Consider the 8 films that contain antimony in the table below, whose electron affinity, band gap and ionisation energy have been obtained from PBEsol calculations run in VASP. Before these calculations, the structures were relaxed with r2SCAN, a different method.

| crystal | crystal structure | film | electron affinity (eV) | band gap (eV) | ionisation energy (eV) |
|---|---|---|---|---|---|
| GaSb(10-10) | wurtzite | 15.2 Å | 4.058 | 0.394 | 4.5 |
| InSb(110) | zinc blende | 11.6 Å | 4.023 | 0.530 | 4.6 |
| In6SbAs2P3(10-10) | P31m | 19.5 Å | 4.338 | 0.455 | 4.8 |
| Ga2SbAs(11-20) | P3m1 | 10.6 Å | 4.063 | 0.782 | 4.8 |
| CdSiSbN(11-20) | P3m1 | 7.8 Å | 3.875 | 0.990 | 4.9 |
| AlGa2In2Sb5(11-20) | R3m | 4.5 Å | 3.828 | 1.109 | 4.9 |
| Al6SbAs3P2(010) | Cm | 18.2 Å | 3.854 | 1.267 | 5.1 |
| PbSbAsO6(11-20) | P312 | 5.2 Å | 3.630 | 2.959 | 6.6 |

The band gap ranges from 0.394 eV for GaSb(10-10) up to 2.959 eV for PbSbAsO6(11-20). As a rule, though not without exceptions, a higher ionisation energy goes together with a larger band gap in this table. In6SbAs2P3(10-10) and InSb(110) go against this tendency. In6SbAs2P3(10-10) has the higher ionisation energy (4.8 eV against 4.6 eV), yet its band gap is smaller: 0.455 eV against 0.530 eV.